Results for crystals of space group R3: band gaps

For this sheet I ran SCAN calculations in GPAW on 8 crystals of space group R3. The table gives the resulting band gaps. Before these calculations, I relaxed the crystal structures with PBEsol. I did not calculate the mean atomic mass. It is fixed by the chemical formula alone.

```
crystal     mean atomic mass (u)  band gap (eV)
Co4Si3Ge                    49.1           0.00
ZrCdAu6Se6                 132.8           0.65
MgCdSn2O6                   47.0           2.33
LuGaIn2O6                   57.0           2.62
ScGa2InO6                   39.5           3.38
NaLiTa2O6                   48.8           3.79
AlGa3O6                     33.2           3.99
Sc2GaInO6                   37.0           4.39
```

- The band gap ranges from 0.00 eV for Co4Si3Ge up to 4.39 eV for Sc2GaInO6.
- The band gap and the mean atomic mass tend to move in opposite directions: where the band gap is larger, the mean atomic mass is mostly lower.
- Not every pair follows this. For ZrCdAu6Se6 the band gap is 0.65 eV and for Co4Si3Ge it is 0.00 eV, so ZrCdAu6Se6 has the larger band gap, yet the mean atomic mass of ZrCdAu6Se6, 132.8 u, is higher than that of Co4Si3Ge, 49.1 u.
- The mean band gap is 3.59 eV among the 4 crystals that contain gallium and 1.69 eV among the others.

Calculations of this kind do not show whether all of these crystals can be made, and some exist only on paper.